## Crystals of two elements: density, elastic constant C12 and elastic constant C11

Listed here are 7 crystals of two elements with their density, elastic constant C12 and elastic constant C11, all calculated at the EAM level using LAMMPS.

```
crystal,structure,density (g/cm³),C12 (GPa),C11 (GPa)
WMo2,I4/mmm,13.2,203.1,490.85
TaMo2,CdI2 type,12.7,174.5,384.25
Ta5Mo3,P4/mmm,14.5,168.8,289.50
TiAg,CsCl type,7.2,125.7,121.74
Fe3Pd,P-3m1,8.9,121.0,191.87
Cu3Au,Cu3Au type,12.2,98.7,116.35
FeCu,P4/mmm,8.3,44.5,211.60
```

- Crystals with a higher elastic constant C12 tend to have a higher elastic constant C11 as well.
- Compare TiAg and FeCu: 125.7 GPa against 44.5 GPa for the elastic constant C12, but 121.74 GPa against 211.60 GPa for the elastic constant C11, so the elastic constant C11 of TiAg is lower despite its higher elastic constant C12.
- Averaged over the 3 crystals that contain molybdenum, the elastic constant C11 is 388.20 GPa. For the others it is 160.39 GPa.